The table lists the mean nearest-neighbour distance, effective hole mass and refractive index of 6 crystals that contain iodine, calculated at the LDA level with Quantum ESPRESSO 7.5.

\begin{tabular}{lrrrr}
\hline
crystal & structure & mean nearest-neighbour distance (Å) & hole mass (mₑ) & long-wavelength refractive index \\
\hline
NaICl2 & R-3m & 2.679 & 1.30 & 2.0 \\
LiICl2 & R-3m & 2.312 & 1.17 & 1.8 \\
Li4HI3 & Pm-3m & 2.806 & 1.12 & 2.1 \\
Li4I3Br & Pm-3m & 2.850 & 0.76 & 2.1 \\
LiI & rock salt & 2.902 & 0.71 & 2.1 \\
BaHI & P4/nmm & 2.908 & 0.65 & 2.2 \\
\hline
\end{tabular}

The mean nearest-neighbour distance ranges from 2.312 Å for LiICl2 to 2.908 Å for BaHI. The data indicate an inverse tendency: where the effective hole mass is larger, the mean nearest-neighbour distance is mostly smaller. A counterexample is given by NaICl2 and LiICl2. With an effective hole mass of 1.30 mₑ, NaICl2 exceeds LiICl2 (1.17 mₑ) in this respect, but its mean nearest-neighbour distance, 2.679 Å, is larger than the 2.312 Å found for LiICl2.